## Films with (11-20) faces: work function and density of states near the Fermi level

This table lists 8 films with (11-20) faces. For each one it gives the work function and density of states near the Fermi level. All values were calculated with PBEsol in GPAW.

| crystal | crystal structure | film | work function (eV) | DOS within 0.2 eV of the Fermi level (states/eV per atom) |
|---|---|---|---|---|
| TiNbAlC(11-20) | P-3m1 | 6.1 Å | 3.4 | 0.72 |
| NiTeSe(11-20) | P3m1 | 7.4 Å | 4.8 | 0.64 |
| HfWC(11-20) | P3m1 | 7.7 Å | 3.6 | 0.70 |
| InNi2AuBi(11-20) | P3m1 | 8.7 Å | 4.5 | 0.54 |
| NiCu(11-20) | R-3m | 8.6 Å | 4.6 | 1.10 |
| Ca2Y2As2C(11-20) | P-6m2 | 6.2 Å | 3.5 | 0.65 |
| Ru2N(11-20) | R-3m | 6.8 Å | 4.7 | 1.12 |
| BaSrAlGa3(11-20) | P3m1 | 8.8 Å | 3.3 | 0.80 |

Which crystal has the largest work function? That's NiTeSe(11-20), at 4.8 eV. The smallest belongs to BaSrAlGa3(11-20), at 3.3 eV. In this set of crystals, the work function and the density of states near the Fermi level don't show a clear connection. Average the work function over the 3 crystals that contain nickel. You get 4.6 eV. Over the rest, 3.7 eV.